### Density of states near the Fermi level, work function and surface energy across films with (001) faces

Computed with PBE (GPAW): density of states near the Fermi level, work function and surface energy for 10 films with (001) faces.

<table>
<tr><th>crystal</th><th>crystal structure</th><th>film</th><th>DOS within 0.2 eV of the Fermi level (states/eV per atom)</th><th>work function (eV)</th><th>surface energy (J/m²)</th></tr>
<tr><td>Fe4B3(001)</td><td>C2/c</td><td>11.2 Å</td><td>0.63</td><td>4.485</td><td>3.307</td></tr>
<tr><td>FeB(001)</td><td>Cmcm</td><td>10.3 Å</td><td>0.76</td><td>4.957</td><td>3.021</td></tr>
<tr><td>HfVGe(001)</td><td>I4/mmm</td><td>14.4 Å</td><td>0.67</td><td>3.168</td><td>1.865</td></tr>
<tr><td>CoNiSiGe(001)</td><td>P2_1/m</td><td>5.9 Å</td><td>0.68</td><td>4.344</td><td>1.590</td></tr>
<tr><td>ScAu2(001)</td><td>I4/mmm</td><td>8.8 Å</td><td>0.87</td><td>4.797</td><td>1.379</td></tr>
<tr><td>VC(001)</td><td>rock salt</td><td>8.3 Å</td><td>0.60</td><td>4.156</td><td>1.169</td></tr>
<tr><td>CaAg(001)</td><td>Cmcm</td><td>9.4 Å</td><td>0.58</td><td>3.154</td><td>0.643</td></tr>
<tr><td>YS(001)</td><td>rock salt</td><td>16.6 Å</td><td>0.40</td><td>2.461</td><td>0.560</td></tr>
<tr><td>ScSb(001)</td><td>rock salt</td><td>17.7 Å</td><td>0.16</td><td>4.326</td><td>0.526</td></tr>
<tr><td>In(001)</td><td>fcc</td><td>14.4 Å</td><td>0.42</td><td>3.921</td><td>0.317</td></tr>
</table>

The work function ranges from 2.461 eV for YS(001) to 4.957 eV for FeB(001). Crystals with a larger work function mostly have a higher density of states near the Fermi level too. Compare ScSb(001) and HfVGe(001): the work function of ScSb(001) is larger (4.326 eV against 3.168 eV), while its density of states near the Fermi level is lower (0.16 states/eV per atom against 0.67 states/eV per atom). The work function of CoNiSiGe(001) and ScSb(001) is nearly the same, 4.344 eV vs 4.326 eV, while the density of states near the Fermi level is 0.68 states/eV per atom vs 0.16 states/eV per atom.